Band gap, effective hole mass and energy above the bulk of sheets that contain tellurium

Using r2SCAN+rVV10 in VASP 6.6.1, we computed the band gap, effective hole mass and energy above the bulk of 13 sheets that contain tellurium. The table summarizes what came out.

| crystal | form | band gap (eV) | hole mass (mₑ) | energy above the bulk (J/m²) |
|---|---|---|---|---|
| CoMoTeO6 | 2 layers | 1.6 | 5.798 | 0.55 |
| InTe | 2 layers | 1.3 | 2.002 | 0.23 |
| ScBiTe2S | single layer | 1.2 | 0.536 | 0.44 |
| ScGeBiTe4 | single layer | 1.0 | 0.393 | 0.38 |
| Sb4Te2Se3S | single layer | 1.0 | 0.509 | 0.33 |
| PbBi2Te4 | 2 layers | 0.9 | 0.408 | 0.30 |
| SnBiSbTe4 | single layer | 0.9 | 0.185 | 0.30 |
| SnSb2Te4 | single layer | 0.8 | 0.162 | 0.31 |
| Ge2Sb4Te5Se3 | single layer | 0.7 | 0.344 | 0.36 |
| W2TeS3 | 2 layers | 0.7 | 1.807 | 0.42 |
| SnPbTe2 | 2 layers | 0.6 | 0.119 | 0.47 |
| SnSb2Te2Se2 | single layer | 0.6 | 0.299 | 0.31 |
| Sb4Te3Se3 | 2 layers | 0.3 | 0.218 | 0.31 |

In most rows, a larger effective hole mass is paired with a larger band gap. Treat this as a tendency, not a rule. A counterexample: W2TeS3 (effective hole mass 1.807 mₑ, band gap 0.7 eV) and ScGeBiTe4 (effective hole mass 0.393 mₑ, band gap 1.0 eV). The effective hole mass of W2TeS3 is larger, yet its band gap is smaller. The effective hole mass spans a range from 0.119 mₑ for SnPbTe2 up to 5.798 mₑ for CoMoTeO6.